### Maximum gap near the Fermi level and defect formation energy for a set of selenium vacancies

The table below lists the maximum gap near the Fermi level and defect formation energy of 11 selenium vacancies, all calculated with PBEsol in GPAW.

```
crystal	crystal structure	defect	max. gap near the Fermi level (eV)	defect formation energy (eV)
Pb4TeSe3	R-3m	Se vacancy (site 2 of 2), cell of 31 atoms	0.22	2.26
KFeSe2	C2/c	Se vacancy, cell of 31 atoms	0.30	2.14
Sb2TeSe2	–	Se vacancy, sheet, cell of 34 atoms	0.41	1.36
Cd3HgSe4	R3m	Se vacancy (site 1 of 4), cell of 31 atoms	0.50	2.85
PbBi2Se4	–	Se vacancy (3-fold site), sheet, cell of 27 atoms	0.53	1.64
Ga6Te2Se3S	–	Se vacancy (site 2 of 2), sheet, cell of 35 atoms	0.75	2.89
ZnCdSe2	R3m	Se vacancy (next to 3 Cd and 1 Zn), +2% biaxial strain in the (0001) plane, cell of 27 atoms	1.28	2.45
Ga2Se3	Cc	Se vacancy (site 3 of 3), cell of 29 atoms	1.30	2.58
Al2SeS	–	Se vacancy, sheet, cell of 35 atoms	1.36	2.69
Zn2TeSe	P-4m2	Se vacancy, cell of 31 atoms	1.47	3.42
Zn3SeS2	I-4m2	Se vacancy, −1.5% biaxial strain in the (001) plane, cell of 29 atoms	1.86	3.18
```

On the whole, a higher defect formation energy goes along with a larger maximum gap near the Fermi level in this set. This does not hold for the Se vacancy in Cd3HgSe4 and the Se vacancy in ZnCdSe2: the defect formation energy of the Se vacancy in Cd3HgSe4 is higher (2.85 eV compared with 2.45 eV), but its maximum gap near the Fermi level is smaller, 0.50 eV against 1.28 eV. The maximum gap near the Fermi level is largest for the Se vacancy in Zn3SeS2, at 1.86 eV, and smallest for the Se vacancy in Pb4TeSe3, at 0.22 eV.

The defect energies are for neutral defects, with atoms exchanged with the pure elements.